In the unnamed code, we ran PBEsol calculations on 9 crystals of three elements. The table holds the resulting longitudinal speed of sound and volume per atom.

| crystal | longitudinal speed of sound (km/s) | volume per atom (Å³) |
|---|---|---|
| GeSn4Te5 (R-3m) | 3.8 | 29.96 |
| Ga7InSb8 (F-43m) | 3.9 | 29.34 |
| In2AsP (Pm) | 4.4 | 26.75 |
| GaAlSb2 (I-42d) | 4.4 | 28.86 |
| TaAlO4 (Pnc2) | 6.7 | 10.10 |
| GaAlP2 (R3m) | 6.8 | 20.30 |
| Zr5Al2C3 (R-3m) | 7.1 | 16.18 |
| HfTiO4 (I4_1md) | 7.1 | 11.40 |
| Sc3InN4 (Pm-3m) | 8.4 | 11.53 |

On the whole, the longitudinal speed of sound falls as the volume per atom rises: where the volume per atom is larger, the longitudinal speed of sound is mostly lower. One exception is Zr5Al2C3, whose volume per atom of 16.18 Å³ is larger than the 10.10 Å³ of TaAlO4, whilst its longitudinal speed of sound, 7.1 km/s, is higher than 6.7 km/s.